## Calculated mean nearest-neighbour distance, band gap, formation energy and effective electron mass of crystals of space group P6_3

This table lists the mean nearest-neighbour distance, band gap, formation energy and effective electron mass of 13 crystals of space group P6_3, calculated with r2SCAN in VASP.

```
crystal	mean nearest-neighbour distance (Å)	band gap (eV)	formation energy (eV/atom)	electron mass (mₑ)
La3AgSiS7	2.4296	2.26	-1.8779	1.03
La3AgGeS7	2.4691	2.29	-1.7832	1.01
KNaBeF4	1.7980	7.01	-3.2553	0.66
NaBeAgF4	1.7545	3.03	-2.6532	0.63
RbNaBeF4	1.8276	7.03	-3.2626	0.62
SnSiO4	1.6661	3.77	-2.2168	0.58
KScSiO4	1.8539	4.80	-3.1205	0.55
NaAlSiO4	1.7483	4.72	-2.9859	0.51
SiSbAsO7	1.7404	2.99	-1.6907	0.50
KAlSiO4	1.8264	5.22	-3.0675	0.50
KGaSiO4	1.8385	4.63	-2.5806	0.48
RbAlSiO4	1.8426	5.27	-3.0663	0.47
CsAlSiO4	1.8565	5.41	-3.0625	0.44
```

On the whole, a higher formation energy goes along with a smaller band gap in this table. Compare CsAlSiO4 with KScSiO4. Although the formation energy of CsAlSiO4 is higher (-3.0625 eV/atom against -3.1205 eV/atom), its band gap is larger, at 5.41 eV against 4.80 eV.